# Calculated elastic constant C11, bulk modulus and shear modulus of crystals that contain mercury

We calculated the elastic constant C11, bulk modulus and shear modulus of 17 crystals that contain mercury with PET-OMat-S, using UPET 0.3.1, and collected the results in the table below.

\begin{tabular}{lrrrr}
\hline
crystal & structure & C11 (GPa) & bulk modulus (GPa) & shear modulus (GPa) \\
\hline
HgRu2Si & P4/mmm & 295.20 & 170.18 & 67.06 \\
HgIr3N & Pm-3m & 293.10 & 233.19 & 42.86 \\
Sr2MnHgO4 & P4/mmm & 149.10 & 33.25 & 23.23 \\
Be3HgSeS3 & P3m1 & 111.52 & 71.51 & 37.35 \\
Ba2MgHgO4 & P4/mmm & 105.13 & 51.32 & 20.52 \\
GdMgHgPt & F-43m & 96.20 & 75.76 & 4.36 \\
Zn2NiHg & P4/mmm & 96.08 & 58.14 & 11.60 \\
Zn3HgSeS3 & P3m1 & 87.62 & 58.37 & 24.61 \\
Zn2CdHgS4 & P3m1 & 85.05 & 57.80 & 22.52 \\
NaScInHg & P4/nmm & 80.27 & 45.32 & 21.18 \\
Ca2Hg3Ge & R-3m & 73.36 & 48.76 & 13.86 \\
AlHgSbS & R3m & 71.60 & 43.32 & 21.50 \\
Hg6TeS5 & P3m1 & 63.77 & 44.92 & 14.84 \\
Be2HgTe2S & P3m1 & 56.48 & 48.74 & 16.28 \\
MgHg5Te3Se3 & P3m1 & 55.48 & 36.32 & 12.85 \\
Ac2ZnHg & Heusler & 51.47 & 40.65 & 14.85 \\
Na4HgAs2 & R-3m & 40.22 & 20.83 & 11.51 \\
\hline
\end{tabular}

The elastic constant C11 is highest for HgRu2Si (295.20 GPa) and lowest for Na4HgAs2 (40.22 GPa). Broadly speaking, the crystals whose elastic constant C11 is higher are also the ones whose bulk modulus is higher. The trend does not hold for Sr2MnHgO4 and Ca2Hg3Ge. The elastic constant C11 is 149.10 GPa for Sr2MnHgO4 and 73.36 GPa for Ca2Hg3Ge, while the bulk modulus is 33.25 GPa for Sr2MnHgO4, which is lower than the 48.76 GPa of Ca2Hg3Ge.